Crystals of three elements: band gaps

Using VASP with G0W0@PBE, the band gaps of 17 crystals of three elements were calculated, and they are listed in the following table. Before these calculations, the structures were relaxed with a different method, r2SCAN+rVV10. The column for mean atomic mass follows from the formula of each crystal and does not depend on the calculations.

```
crystal    structure  mean atomic mass (u)  band gap (eV)
MgH2O2         P-3m1                 11.66            7.6
AlBN2           Amm2                 16.45            4.6
AlB2N3          Fmm2                 15.10            4.3
GaBN2           Pmm2                 27.14            3.7
GaBN2          P-62m                 27.14            3.6
GeICl           Pnma                 78.33            3.6
PbICl           Pnma                123.18            3.5
Sn2OF2          C2/m                 58.28            3.4
CdH2O2         P-3m1                 29.28            3.4
GaBN2           P3m1                 27.14            2.2
InBN2          P-62m                 38.41            1.8
W4Te7Se           Pm                142.29            1.2
Mo4Te7Se          Pm                113.00            1.0
MoTeSe        P6_3mc                100.84            0.9
Ge3PbSe4          Pm                 92.62            0.9
Ge2Bi2Te5      P-3m1                133.47            0.9
Pb2SeS          P4mm                131.36            0.5
```

As a tendency, the band gap decreases as the mean atomic mass increases, so crystals with a higher mean atomic mass mostly show a smaller band gap. An exception is GeICl, whose mean atomic mass of 78.33 u is higher than that of GaBN2 (P3m1) (27.14 u), while its band gap, 3.6 eV, is larger than that of GaBN2 (P3m1), 2.2 eV. The band gap of MgH2O2, 7.6 eV, is the largest value in the table, and that of Pb2SeS, 0.5 eV, is the smallest.